# Table of refractive index, longitudinal speed of sound, birefringence and bulk modulus for crystals that contain oxygen

The table lists refractive index, longitudinal speed of sound, birefringence and bulk modulus for 10 crystals that contain oxygen, calculated with PBE in VASP.

```
crystal,long-wavelength refractive index,longitudinal speed of sound (km/s),"birefringence, extraordinary less ordinary index",bulk modulus (GPa)
Yb4SO3 (Pm-3m),2.116,4.334,0.00,96
ScGaBi2O6 (R3),2.461,4.434,-0.09,98
LuYO3 (R3c),2.021,5.708,-0.06,146
ZrHfO4 (I-4m2),2.063,6.095,-0.03,179
BaSrZrTiO6 (F-43m),2.340,7.120,0.00,159
YPO4 (I4_1/amd),1.813,7.160,0.12,132
ScGa3O6 (R3),2.143,7.265,-0.05,186
Zr2SiSnO8 (I-4m2),2.131,7.283,0.12,186
ScAlGa2O6 (R3),2.066,7.857,-0.06,192
GaBO3 (R-3c),1.929,8.099,-0.12,182
```

At 8.099 km/s, the longitudinal speed of sound of GaBO3 is the highest longitudinal speed of sound in the table. At 4.334 km/s, that of Yb4SO3 is the lowest longitudinal speed of sound. Crystals with a higher bulk modulus mostly have a higher longitudinal speed of sound. Compared with YPO4, ZrHfO4 has the higher bulk modulus (179 GPa against 132 GPa), yet its longitudinal speed of sound of 6.095 km/s is lower than the 7.160 km/s of YPO4. Although ZrHfO4 and GaBO3 have almost equal bulk modulus (179 GPa, 182 GPa), the longitudinal speed of sound is 6.095 km/s for ZrHfO4 and 8.099 km/s for GaBO3.

Some of these crystals exist only on paper, and calculations of this kind do not show which can be made.